This table covers 13 point defects in crystals that contain platinum. For each crystal it gives distance to the site's neighbours, change in volume per atom and density of states near the Fermi level, as calculated with r2SCAN+D3(BJ) in the unnamed code.

| crystal | crystal structure | defect | mean distance to neighbours (Å) | change in volume (%) | DOS within 0.4 eV of the Fermi level (states/eV per atom) |
|---|---|---|---|---|---|
| VPt3S8 | P-3m1 | Rh-doped, cell of 36 atoms | 2.3555 | -2.881 | 0.337 |
| TiPt2SnSe8 | P3m1 | Al-doped, cell of 48 atoms | 2.5688 | -2.584 | 0.252 |
| PdPt5Se12 | C2/m | As-doped, cell of 36 atoms | 2.4732 | -1.579 | 0.178 |
| HfPtTe2Se2 | P3m1 | Bi-doped, cell of 24 atoms | 2.7228 | -1.397 | 0.286 |
| PtTeSe | P3m1 | 11.1% P | 2.4509 | -1.365 | 0.261 |
| Pt3SnSe6S2 | P3m1 | Sb-doped, cell of 48 atoms | 2.6385 | -0.594 | 0.162 |
| PtSe2 | CdI2 type | Mg-doped, cell of 27 atoms | 2.6205 | -0.112 | 0.257 |
| Pt4Te7S | P3m1 | Br-doped, cell of 36 atoms | 2.7470 | 0.182 | 0.368 |
| PtTe2 | CdI2 type | Bi-doped, cell of 27 atoms | 2.7843 | 0.291 | 0.318 |
| Pt2TeSe2S | P3m1 | 25% Cl | 2.5627 | 0.422 | 0.257 |
| TiNb2PtS8 | P3m1 | Hf-doped, cell of 48 atoms | 2.5154 | 0.713 | 0.339 |
| TiPt3Se7S | Pm | Te-doped, cell of 24 atoms | 2.6132 | 1.014 | 0.148 |
| TaPt3Se4S4 | P3m1 | Te-doped, cell of 36 atoms | 2.8324 | 1.524 | 0.212 |

- Of the crystals in the table, Br-doped Pt4Te7S has the highest density of states near the Fermi level, at 0.368 states/eV per atom. The lowest density of states near the Fermi level belongs to Te-doped TiPt3Se7S, at 0.148 states/eV per atom.
- In this table the density of states near the Fermi level and the change in volume per atom show no clear relation.
- The crystals Al-doped TiPt2SnSe8 and Pt2TeSe2S with 25% Cl have nearly the same density of states near the Fermi level, 0.252 states/eV per atom and 0.257 states/eV per atom. Their change in volume per atom differs clearly, with -2.584 % for Al-doped TiPt2SnSe8 and 0.422 % for Pt2TeSe2S with 25% Cl.